For 18 crystals of space group P-3m1, the maximum atomic spin moment and band gap on the k-point mesh were calculated with r2SCAN, using VASP 6.6.1, and are listed below. The crystal structures were relaxed beforehand with PBE+U. A gap below 0.1 eV counts as zero. The mean atomic mass follows from the chemical formula and is not a result of the calculations.

```
crystal	max. spin moment of an atom (μB)	mean atomic mass (u)	gap on the k-point mesh (eV)
K3V2BiO8	0.00	39.73	3.5
ScV2Tl3O8	0.00	63.43	2.6
K3NaCo2F8	2.69	29.30	2.2
V2ZnPb3O9	0.00	62.19	1.7
K2Cr2Ga2O7	2.78	33.36	1.5
K2Ni2Bi2O7	1.86	55.81	1.4
Cs2V2Sb2O7	1.74	55.63	1.3
Na6TiV2F18	0.97	23.32	0.7
Ba4SrV5O14	2.24	46.48	0.5
K4V5O12	2.02	28.72	0.2
Ba5V3Ni2O15	1.51	47.87	0.0
Mn2CoF9	3.80	28.32	0.0
Sr5Cr4FeO14	3.91	38.58	0.0
CoCu2O2F	2.74	39.50	0.0
K2Mn2Bi2O7	3.73	55.23	0.0
Sr5V3Fe2O15	3.96	37.70	0.0
Ba3CoRu2O9	2.75	54.47	0.0
TiCr2Ag6F18	2.72	42.26	0.0
```

Splitting the table gives 9 crystals that contain vanadium, with a mean maximum atomic spin moment of 1.38 μB. The other crystals average 3.00 μB. Across the table, the maximum atomic spin moment mostly decreases as the band gap on the k-point mesh increases. The tendency does not hold for K2Cr2Ga2O7 compared with Ba5V3Ni2O15. Although the band gap on the k-point mesh of K2Cr2Ga2O7 is larger, at 1.5 eV against 0.0 eV, its maximum atomic spin moment of 2.78 μB is larger than the 1.51 μB of Ba5V3Ni2O15.